### Calculated density of states near the Fermi level, formation energy and lattice parameter a of crystals of space group Pmm2 that contain ruthenium

The table below lists the density of states near the Fermi level, formation energy and lattice parameter a of 12 crystals of space group Pmm2 that contain ruthenium, calculated with r2SCAN in VASP. The mean atomic mass in the table is not a calculated result but follows directly from the chemical formula.

| crystal | DOS within 0.2 eV of the Fermi level (states/eV per atom) | formation energy (eV/atom) | a (Å) | mean atomic mass (u) |
|---|---|---|---|---|
| RuPbBi2O6 | 0.19 | −0.999 | 3.9801 | 82.22 |
| TiTaCo5Ru | 0.96 | −0.092 | 3.6234 | 78.07 |
| Al4NiCuRhRu | 0.43 | −0.728 | 2.9904 | 54.27 |
| Al4Ni2IrRu | 0.41 | −0.816 | 2.9825 | 64.83 |
| PtRuW2 | 0.73 | −0.084 | 2.7752 | 165.96 |
| Ru5Mo3 | 0.99 | 0.026 | 2.7652 | 99.15 |
| PtIrRuW | 0.80 | −0.186 | 2.7608 | 168.05 |
| NiRuWMo | 0.92 | 0.086 | 2.7544 | 109.89 |
| RhRu3 | 0.87 | 0.005 | 2.7058 | 101.53 |
| NiRu3 | 0.98 | 0.103 | 2.6946 | 90.48 |
| CoRu3 | 0.96 | 0.128 | 2.6823 | 90.54 |
| Co6NiRu | 0.86 | 0.059 | 2.4946 | 64.17 |

Ru5Mo3 tops the table for density of states near the Fermi level with 0.99 states/eV per atom, while RuPbBi2O6 comes last with 0.19 states/eV per atom. There is a broad tendency for a higher formation energy to go with a higher density of states near the Fermi level. Compare Co6NiRu with TiTaCo5Ru: the former has the higher formation energy, at 0.059 eV/atom against −0.092 eV/atom, but its density of states near the Fermi level of 0.86 states/eV per atom is lower than the 0.96 states/eV per atom of TiTaCo5Ru. Another such case is CoRu3. Its formation energy is higher than that of Ru5Mo3 (0.128 eV/atom and 0.026 eV/atom respectively), yet its density of states near the Fermi level is lower (0.96 states/eV per atom as opposed to 0.99 states/eV per atom).